For 12 films that contain nitrogen, LDA calculations in Quantum ESPRESSO yield the surface energy and work function shown in the table.

```
crystal         crystal structure    film  surface energy (J/m²)  work function (eV)
Cu2IN(100)                  I-4m2   5.3 Å                  0.564               5.395
Mo2N(10-11)                  R-3m   4.9 Å                  2.629               4.446
TaNbN2(11-20)               P-6m2   5.8 Å                  3.469               4.433
Sc2InN3(100)                 C2/m  14.2 Å                  2.489               4.373
HfTaN2(11-20)               P-6m2   7.5 Å                  2.999               4.356
HfNbN2(11-20)               P-3m1   6.0 Å                  2.968               4.206
TaWN2(11-20)                 P3m1   6.0 Å                  1.676               4.161
HfN(110)                rock salt   9.5 Å                  3.204               3.677
HfNbCN(11-20)                 R3m   9.4 Å                  3.314               3.649
Y2Sc2InN5(100)               C2/m   9.4 Å                  3.058               3.315
ZrTi4N5(110)               I4/mmm   4.3 Å                  1.703               3.006
Zr6CN5(100)                  C2/m   9.7 Å                  2.940               2.943
```

The surface energy ranges from 0.564 J/m² for Cu2IN(100) up to 3.469 J/m² for TaNbN2(11-20). These results do not tie the work function to the surface energy in any consistent way. TaWN2(11-20) and ZrTi4N5(110) share almost the same surface energy (1.676 J/m², 1.703 J/m²) and still differ clearly in work function (4.161 eV, 3.006 eV).